For 15 point defects in crystals that contain magnesium, the table gives the distance to the site's neighbours, maximum gap near the Fermi level and change in volume per atom as calculated with HSE06 in the unnamed code.

| crystal | crystal structure | defect | mean distance to neighbours (Å) | max. gap near the Fermi level (eV) | change in volume (%) |
|---|---|---|---|---|---|
| Mg2PN3 | Cmc2_1 | 8.33% As | 1.7726 | 5.0 | 0.966 |
| MgBi2O6 | P4_2/mnm | 12.5% As | 1.8756 | 1.2 | -3.235 |
| MgB4 | Pnma | Zn-doped, cell of 40 atoms | 2.0320 | 0.3 | 3.765 |
| Mg2V2O7 | C2/m | P-doped, cell of 33 atoms | 2.1939 | 1.6 | 4.766 |
| MgO | rock salt | Pt-doped, cell of 54 atoms | 2.2286 | 3.0 | 1.483 |
| MgMoO4 | C2/m | P-doped, cell of 48 atoms | 2.2421 | 1.7 | 4.954 |
| MgGeO3 | R-3 | P-doped, cell of 40 atoms | 2.2969 | 2.3 | 4.711 |
| MgO2 | Pa-3 | Bi-doped, cell of 48 atoms | 2.3370 | 2.8 | 3.978 |
| MgHgS2 | Cm | Zn-doped, cell of 32 atoms | 2.3696 | 2.0 | -0.784 |
| MgSe | wurtzite | 2.78% S | 2.4795 | 3.6 | -0.417 |
| MgCd5S6 | P3m1 | Se-doped, cell of 36 atoms | 2.6352 | 2.3 | 0.724 |
| MgCd2Hg2Te5 | I-4m2 | Sb-doped, cell of 30 atoms | 2.7449 | 0.8 | -0.246 |
| MgHg3Te4 | I-42m | Sb-doped, cell of 32 atoms | 2.7641 | 0.6 | -0.218 |
| MgSnAsP | I2_12_12_1 | Te-doped, cell of 32 atoms | 2.8312 | 1.4 | 1.829 |
| MgTe | wurtzite | Sn-doped, cell of 48 atoms | 3.0683 | 2.2 | 1.250 |

Of all entries, P-doped MgMoO4 shows the largest change in volume per atom (4.954 %), while MgBi2O6 with 12.5% As shows the smallest change in volume per atom (-3.235 %). Here the distance to the site's neighbours gives no clear guide to the change in volume per atom. With a distance to the site's neighbours of 2.3370 Å for Bi-doped MgO2 and 2.3696 Å for Zn-doped MgHgS2, the two are close. Their change in volume per atom is not: 3.978 % and -0.784 %.